# Calculated transverse speed of sound, density of states near the Fermi level, Poisson's ratio and shear modulus across crystals with the zinc-blende structure

Using PBEsol in VASP, we calculated the transverse speed of sound, density of states near the Fermi level, Poisson's ratio and shear modulus of 14 crystals with the zinc-blende structure, and the results are listed below.

```
crystal,transverse speed of sound (km/s),DOS within 0.2 eV of the Fermi level (states/eV per atom),Poisson's ratio,shear modulus (GPa)
AgS,0.94,0.858,0.4682,4.7
AuS,0.88,0.756,0.4625,6.9
CuTe,1.02,0.718,0.4499,6.8
NiSe,1.33,0.967,0.4474,11.1
NiN,2.19,0.884,0.4400,29.8
NiO,1.92,0.941,0.4362,21.4
NiS,1.96,0.956,0.4280,18.9
CuS,1.81,0.787,0.4242,15.5
CoN,2.89,0.709,0.4082,54.6
FeN,3.50,0.645,0.3818,77.4
MnTe,1.38,0.608,0.3652,9.4
MnSe,1.62,0.461,0.3648,11.9
GaBi,1.71,0.107,0.2837,21.3
SiPb,2.02,0.100,0.2589,26.8
```

There is a general tendency for the Poisson's ratio to be higher in crystals whose density of states near the Fermi level is higher. Counterexample: NiS, density of states near the Fermi level 0.956 states/eV per atom, Poisson's ratio 0.4280, against AuS, density of states near the Fermi level 0.756 states/eV per atom, Poisson's ratio 0.4625. The density of states near the Fermi level is higher for NiS, the Poisson's ratio lower. On average, the density of states near the Fermi level is 0.937 states/eV per atom for the 4 crystals that contain nickel, and 0.575 states/eV per atom for the others.